For 19 crystals of three elements, the formation energy and minimum direct gap given below were calculated at the r2SCAN level using the unnamed code.

| crystal | structure | formation energy (eV/atom) | minimum direct gap (eV) |
|---|---|---|---|
| Ga7Sb4As3 | Cm | -0.3034 | 0.246 |
| MgHg5S6 | Cm | -0.4615 | 0.370 |
| ZnGeSe3 | R-3 | -0.3208 | 0.383 |
| BaHfS3 | P6_3/mmc | -2.1026 | 0.476 |
| PtSnSe4 | Imma | -0.4509 | 0.677 |
| Sc5InN6 | P2/m | -1.7985 | 0.913 |
| GaInN2 | R-3m | 0.0089 | 1.196 |
| NbAgN2 | R-3m | -0.4909 | 1.205 |
| Ga2BP3 | Imm2 | -0.3759 | 1.434 |
| LiAlTe2 | P3m1 | -0.7056 | 1.562 |
| InBiF4 | Cmmm | -2.1743 | 2.025 |
| MgSiN2 | R3m | -0.9909 | 2.139 |
| CdSiO3 | Imm2 | -2.1121 | 2.269 |
| CsNa3S2 | C2/m | -1.2243 | 2.432 |
| GaInO3 | R3c | -1.9258 | 2.507 |
| Mg2ZnO3 | P-6m2 | -2.4657 | 2.989 |
| SiGeO4 | Cmmm | -2.3251 | 4.058 |
| HfGeO4 | P6_3mc | -2.5895 | 5.190 |
| Na2SO4 | Fddd | -1.9741 | 5.963 |

The formation energy ranges from -2.5895 eV/atom for HfGeO4 to 0.0089 eV/atom for GaInN2. As a rule, though not without exception, the crystals with a higher formation energy show a smaller minimum direct gap. The tendency does not hold for LiAlTe2 compared with BaHfS3. Although the formation energy of LiAlTe2 is higher, -0.7056 eV/atom as opposed to -2.1026 eV/atom, its minimum direct gap of 1.562 eV is larger than the 0.476 eV of BaHfS3. For the 6 crystals that contain oxygen, the formation energy averages -2.2321 eV/atom. The remaining crystals average -0.8762 eV/atom.